# Table of maximum atomic spin moment and band gap for films that contain oxygen

The table below lists the maximum atomic spin moment and band gap of 7 films that contain oxygen. All values were calculated with HSE06 in VASP 6.6.1.

```json
[
  {"crystal": "Co2As2O7(110)", "crystal structure": "C2/m", "film": "5.0 Å", "max. spin moment of an atom (μB)": 2.7, "band gap (eV)": 3.85},
  {"crystal": "MgVO3(010)", "crystal structure": "Cmcm", "film": "20.3 Å", "max. spin moment of an atom (μB)": 1.0, "band gap (eV)": 3.60},
  {"crystal": "Ba2CuP2O8(001)", "crystal structure": "C2/m", "film": "19.8 Å", "max. spin moment of an atom (μB)": 0.7, "band gap (eV)": 3.56},
  {"crystal": "La2MgMnO6(11-20)", "crystal structure": "R-3", "film": "11.0 Å", "max. spin moment of an atom (μB)": 2.9, "band gap (eV)": 3.19},
  {"crystal": "Mn2As2O7(110)", "crystal structure": "C2/m", "film": "15.7 Å", "max. spin moment of an atom (μB)": 4.6, "band gap (eV)": 3.10},
  {"crystal": "CuWO4(001)", "crystal structure": "P2/c", "film": "10.0 Å", "max. spin moment of an atom (μB)": 0.8, "band gap (eV)": 2.98},
  {"crystal": "Mg4VO5(001)", "crystal structure": "I4/m", "film": "8.5 Å", "max. spin moment of an atom (μB)": 2.7, "band gap (eV)": 1.57}
]
```

The maximum atomic spin moment does not follow the band gap in any evident way. At 4.6 μB, the maximum atomic spin moment of Mn2As2O7(110) is the largest in the table. At the other end stands Ba2CuP2O8(001), with 0.7 μB.